This table lists 11 crystals that contain potassium together with their mean nearest-neighbour distance and band gap, each computed with MS2 as implemented in GPAW.

```
crystal           mean nearest-neighbour distance (Å)  band gap (eV)
CsK2Bi (Heusler)                                3.812            0.7
CsK2Sb (Heusler)                                3.738            1.6
K3Sb (Fm-3m)                                    3.659            1.3
KI (rock salt)                                  3.543            4.7
CsK2P (Heusler)                                 3.512            1.8
KBr (rock salt)                                 3.299            5.1
KSnSb (P6_3mc)                                  3.113            0.6
KH (rock salt)                                  2.814            4.0
KF (rock salt)                                  2.659            6.6
K2SiF6 (Fm-3m)                                  1.969            8.1
KClO3 (R3m)                                     1.778            5.6
```

On the whole, the data show an inverse tendency, with a smaller band gap mostly found alongside a larger mean nearest-neighbour distance. CsK2Sb and KSnSb run counter to this tendency. The mean nearest-neighbour distance of CsK2Sb (3.738 Å) exceeds that of KSnSb (3.113 Å), whereas the band gap of CsK2Sb (1.6 eV) is larger than that of KSnSb (0.6 eV). Averaged over the 3 crystals that contain antimony, the band gap is 1.2 eV. For the other crystals the mean is 4.6 eV.